Comparing band gaps across crystals that contain nitrogen

For 16 crystals that contain nitrogen, we worked out the band gaps. The method was r2SCAN, and the program was GPAW. The table shows the values. The structures used here come from an earlier relaxation with r2SCAN+rVV10. The mean atomic mass follows from the formula alone. It is not a result of the calculations.

| crystal | structure | band gap (eV) | mean atomic mass (u) |
|---|---|---|---|
| BN | zinc blende | 5.006 | 12.4 |
| BN | Fmm2 | 3.895 | 12.4 |
| AlBN2 | P-62m | 3.170 | 16.5 |
| B6AsN5 | R32 | 1.922 | 17.5 |
| AlBPN | P3m1 | 0.000 | 20.7 |
| Al6AsN5 | R32 | 1.103 | 25.6 |
| GaBN2 | Aem2 | 3.110 | 27.1 |
| GaBN2 | P-62m | 2.788 | 27.1 |
| GaBPN | P3m1 | 0.000 | 31.4 |
| AlBAsN | P3m1 | 0.000 | 31.7 |
| Ga3B3AsN5 | P3m1 | 0.000 | 32.2 |
| InBN2 | Aem2 | 1.334 | 38.4 |
| GaN | P-6m2 | 1.889 | 41.9 |
| InBPN | P3m1 | 0.000 | 42.7 |
| Ga6AsN5 | R32 | 0.459 | 46.9 |
| GaBSbN | P3m1 | 0.000 | 54.1 |

A similar band gap does not mean a similar mean atomic mass. B6AsN5 and GaN have 1.922 eV and 1.889 eV for band gap. For mean atomic mass they have 17.5 u and 41.9 u. In most cases, a larger band gap goes with a lower mean atomic mass. There may be exceptions. The trend does not hold for GaN and AlBPN. GaN has a band gap of 1.889 eV and AlBPN one of 0.000 eV. Still, the mean atomic mass of GaN is higher: 41.9 u against 20.7 u. The 3 crystals that contain phosphorus have a mean band gap of 0.000 eV. For the rest, the mean is 1.898 eV.